## Crystals of space group R-3 that contain oxygen: band gaps

PBE calculations in CP2K give the band gaps of the 16 crystals of space group R-3 that contain oxygen listed here. These calculations use structures previously relaxed with PBEsol. Unlike the other columns, the mean atomic mass comes from the formula alone.

```
crystal    band gap (eV)  mean atomic mass (u)
ZnGeO3              2.34                    37
Y2TeO6              3.05                    45
Ba2TaBiO6           2.54                    76
NaTaO3              4.78                    50
ZnSnO3              1.46                    46
TiGeO3              1.14                    34
ZnSiO3              3.90                    28
Sc2O3               4.17                    28
MnGeO3              1.14                    35
Mn3ZnO7             1.26                    31
BaTiB2O6            2.52                    30
Zr7Pb2O16           3.38                    52
ScInB2O6            4.16                    28
La2YAlO6            4.64                    49
AlNiO3              0.00                    27
TiZnO3              3.08                    32
```

Here the band gap says little about the mean atomic mass. For the 3 crystals that contain germanium, the mean band gap is 1.54 eV. For the rest it is 3.00 eV.

Measured band gaps are usually larger than those from PBE. Such calculations leave open whether all of these crystals can be made. Several exist only on paper.